The table lists the densities of states near the Fermi level of 11 crystals that contain silicon, calculated with LDA in PySCF. Prior to these calculations, the structures had been relaxed with r2SCAN. The mean atomic mass is not a result of the calculations but follows from the formula.

| crystal | structure | DOS within 0.2 eV of the Fermi level (states/eV per atom) | mean atomic mass (u) |
|---|---|---|---|
| Nb3Si | Pm-3n | 1.369 | 77 |
| MoSi2 | I4/mmm | 0.082 | 51 |
| TaWSi2Ge2 | Cmmm | 0.230 | 94 |
| Pt6SiGe2 | P-6 | 0.209 | 149 |
| CoSi2 | fluorite | 0.343 | 38 |
| SnGeSiC | P3m1 | 0.044 | 58 |
| WSi2 | I4/mmm | 0.098 | 80 |
| V3Si | Pm-3n | 1.538 | 45 |
| Ta2NbSi6 | C222 | 0.349 | 69 |
| Si5Sn2Pb | Cmm2 | 0.063 | 73 |
| SiGeSn | P3m1 | 0.033 | 73 |

Of the crystals listed, V3Si has the highest density of states near the Fermi level, at 1.538 states/eV per atom, and SiGeSn the lowest, at 0.033 states/eV per atom. Within this set, the density of states near the Fermi level cannot be inferred from the mean atomic mass, as no clear relation between them is seen. Averaged over the 3 crystals that contain tin, the density of states near the Fermi level is 0.047 states/eV per atom. For the remaining crystals the average is 0.527 states/eV per atom.